**Crystals of space group P-6m2 compared by band gaps**

Using CP2K 2026.2 at the rev-vdW-DF2 level, we computed the band gaps of 8 crystals of space group P-6m2. The table collects these results. Keep in mind that the geometries come from a PBE+D3(BJ) relaxation carried out beforehand. Mind that the mean atomic mass was not calculated in the same sense as the other columns: it is fixed by the chemical formula.

```
crystal    mean atomic mass (u)  band gap (eV)
AlB7P8                    21.90            0.6
Mo2Se3S                   76.81            0.4
TiMoS4                    45.34            0.0
AlB7As8                   43.88            0.5
AlB7Sb8                   67.30            0.0
NbW3Se4S4                 90.71            0.0
TaWSe4                   113.45            0.0
AlB7N8                    13.42            3.7
```

In most cases, the crystal with the higher mean atomic mass has the smaller band gap. The tendency does not hold for Mo2Se3S and TiMoS4. The mean atomic mass of Mo2Se3S is higher, 76.81 u against 45.34 u, but its band gap, 0.4 eV, is larger than that of TiMoS4, 0.0 eV.

Consider AlB7N8 3.7 eV, AlB7P8 0.6 eV, AlB7As8 0.5 eV, AlB7Sb8 0.0 eV. Only one element changes, down a group, and the band gap goes down at every step. Split the table into the 4 crystals that contain boron and the rest. The mean band gap is 1.2 eV in the first group and 0.1 eV in the second.